Here we look at 9 crystals of space group P-3m1. Their maximum atomic spin moments were calculated with SCAN in VASP and are given in the table. The geometries were not relaxed in this step, but earlier with PBE. The mean atomic mass in the table is not a result of the calculations. It follows directly from the formula.

```
crystal      max. spin moment of an atom (μB)  mean atomic mass (u)
MnPtTe2                                  4.02                126.30
MnPtSe2                                  4.10                101.99
Nb2VCN2                                  1.80                 46.13
La3Ti2AlO9                               0.70                 45.56
Cr2TeSe                                  3.95                 77.64
Gd2O3                                    6.83                 72.50
Al6Co3AgPt2                              1.49                 69.73
MnPtS2                                   3.95                 78.53
Fe2TeSe                                  3.18                 79.57
```

- On the whole, the mean atomic mass goes up with the maximum atomic spin moment: where the maximum atomic spin moment is larger, the mean atomic mass tends to be higher too.
- The tendency does not hold everywhere. Compare Gd2O3 and Fe2TeSe: the maximum atomic spin moment is 6.83 μB for Gd2O3 and 3.18 μB for Fe2TeSe, while the mean atomic mass is 72.50 u for Gd2O3 and 79.57 u for Fe2TeSe, so the mean atomic mass of Gd2O3 is lower.
- MnPtTe2 and MnPtS2 have nearly the same maximum atomic spin moment (4.02 μB and 3.95 μB) but clearly different mean atomic masses: 126.30 u and 78.53 u.
- Replacing one element by heavier members of its group, MnPtS2 3.95 μB, MnPtSe2 4.10 μB, MnPtTe2 4.02 μB, does not shift the maximum atomic spin moment the same way at every step.